Results on electron affinity, ionisation energy and band gap for films with (11-20) faces that contain phosphorus

The table below lists the electron affinity, ionisation energy and band gap of 12 films with (11-20) faces that contain phosphorus, as calculated with PBEsol in VASP.

| crystal | crystal structure | film | electron affinity (eV) | ionisation energy (eV) | band gap (eV) |
|---|---|---|---|---|---|
| K4ZnAsP(11-20) | R3m | 11.3 Å | 2.2 | 2.805 | 0.6 |
| Na4HgP2(11-20) | R-3m | 7.5 Å | 3.0 | 3.516 | 0.5 |
| Al2PN(11-20) | R3m | 3.5 Å | 3.3 | 5.921 | 2.7 |
| AlInP2(11-20) | P3m1 | 4.0 Å | 3.8 | 5.784 | 2.0 |
| Ga3In2P5(11-20) | R3m | 4.0 Å | 3.8 | 5.526 | 1.8 |
| Ga3AsP2(11-20) | P3m1 | 3.9 Å | 3.8 | 5.448 | 1.7 |
| Al2GaAs2P(11-20) | P3m1 | 4.0 Å | 3.8 | 5.615 | 1.8 |
| In2BiP(11-20) | R3m | 8.8 Å | 3.9 | 4.528 | 0.6 |
| Ga2InP3(11-20) | P3m1 | 7.9 Å | 4.1 | 5.318 | 1.2 |
| MgGeAsP(11-20) | R3m | 8.0 Å | 4.5 | 4.831 | 0.4 |
| GeSnPCl(11-20) | R3m | 5.9 Å | 4.5 | 4.835 | 0.3 |
| Al5As3P2(11-20) | R3m | 5.9 Å | 5.2 | 5.441 | 0.3 |

The ionisation energy ranges from 2.805 eV for K4ZnAsP(11-20) to 5.921 eV for Al2PN(11-20). A higher ionisation energy is, for the most part, accompanied by a larger band gap.

One departure from the trend concerns GeSnPCl(11-20) and K4ZnAsP(11-20). With an ionisation energy of 4.835 eV, GeSnPCl(11-20) lies above K4ZnAsP(11-20) at 2.805 eV, but its band gap, 0.3 eV, is smaller than that of K4ZnAsP(11-20), 0.6 eV. The 4 crystals that contain aluminium have a mean ionisation energy of 5.690 eV, compared with 4.601 eV for the others.